The following table gives band gap, lattice parameter c and volume per atom for 9 crystals of space group R3. The values were obtained with optPBE-vdW, as implemented in VASP.

| crystal | band gap (eV) | c (Å) | volume per atom (Å³) |
|---|---|---|---|
| SiBPN4 | 4.230 | 13.638 | 12.0 |
| Mg2GeSnO6 | 2.989 | 13.995 | 10.9 |
| Ti3SeS5 | 0.000 | 17.857 | 20.5 |
| SnPb3O6 | 1.547 | 18.119 | 17.2 |
| Zr3SeS5 | 0.879 | 18.204 | 24.1 |
| Hf3SeS5 | 1.067 | 18.257 | 23.7 |
| Sn3SeS5 | 1.122 | 18.342 | 24.9 |
| Nb3SeS5 | 0.000 | 18.409 | 20.6 |
| Sn3TeSe5 | 0.216 | 19.178 | 28.9 |

As a tendency, the lattice parameter c is larger for the crystals with a larger volume per atom. Zr3SeS5 and Nb3SeS5 run against this tendency. The volume per atom is 24.1 Å³ for Zr3SeS5 and 20.6 Å³ for Nb3SeS5, but the lattice parameter c of Zr3SeS5, 18.204 Å, is smaller than that of Nb3SeS5, 18.409 Å. The 6 crystals that contain selenium have a mean volume per atom of 23.8 Å³. For the others, the mean is 13.4 Å³. The largest volume per atom belongs to Sn3TeSe5 (28.9 Å³). The smallest belongs to Mg2GeSnO6 (10.9 Å³).